**Computed lattice parameter b and minimum optical phonon frequency of selected crystals of space group Pm**

For 10 crystals of space group Pm, the lattice parameter b and minimum optical phonon frequency were calculated with LDA, using CP2K, and are listed in the table.

```
crystal	b (Å)	min. optical phonon at Γ (cm⁻¹)
Bi2Sb2Te5Se	4.29	39.4
AlGa2InBi2As2	4.27	30.9
BiSbTe2S	4.20	37.0
GeSn6C	4.19	25.1
ZnSnTeSe	4.15	42.1
GeSnSe2	4.03	55.3
Si7Sn	3.88	31.9
Si7Ge	3.81	82.8
ZrSnSe2S2	3.65	58.5
GeSnSe2S2	3.60	76.0
```

The highest minimum optical phonon frequency in the table belongs to Si7Ge, at 82.8 cm⁻¹, and the lowest to GeSn6C, at 25.1 cm⁻¹. In most cases, a crystal whose minimum optical phonon frequency is higher has a smaller lattice parameter b. Compare Bi2Sb2Te5Se with GeSn6C: the minimum optical phonon frequency is 39.4 cm⁻¹ for Bi2Sb2Te5Se and 25.1 cm⁻¹ for GeSn6C, so Bi2Sb2Te5Se has the higher minimum optical phonon frequency. Its lattice parameter b, however, is larger, 4.29 Å against 4.19 Å. The 4 crystals that contain germanium have a mean minimum optical phonon frequency of 59.8 cm⁻¹, while the others have a mean of 40.0 cm⁻¹. Whether every crystal here can be made is beyond what these calculations show. Some of them exist only on paper.